What follows is a table of band gap and mean nearest-neighbour distance for 9 single layers that contain sulfur, computed with PBE in GPAW 26.7.0.

| crystal | band gap (eV) | mean nearest-neighbour distance (Å) |
|---|---|---|
| Bi4Te5S | 0.96 | 3.008 |
| Bi2Sb2Te3SeS2 | 0.63 | 2.836 |
| BiSb3Te2Se2S2 | 0.94 | 2.809 |
| ZrHf2SeS5 | 1.01 | 2.568 |
| WMo3Te4S4 | 1.06 | 2.524 |
| Ge3Se4S2 | 0.00 | 2.502 |
| Ga3Te2S | 1.75 | 2.492 |
| SiSn2S6 | 1.28 | 2.409 |
| CrMoGe2S6 | 0.00 | 2.321 |

If you sort the crystals by band gap, the mean nearest-neighbour distance jumps around without any clear trend. Averaged over the 5 crystals that contain tellurium, the band gap is 1.07 eV. For the remaining crystals the mean is 0.57 eV.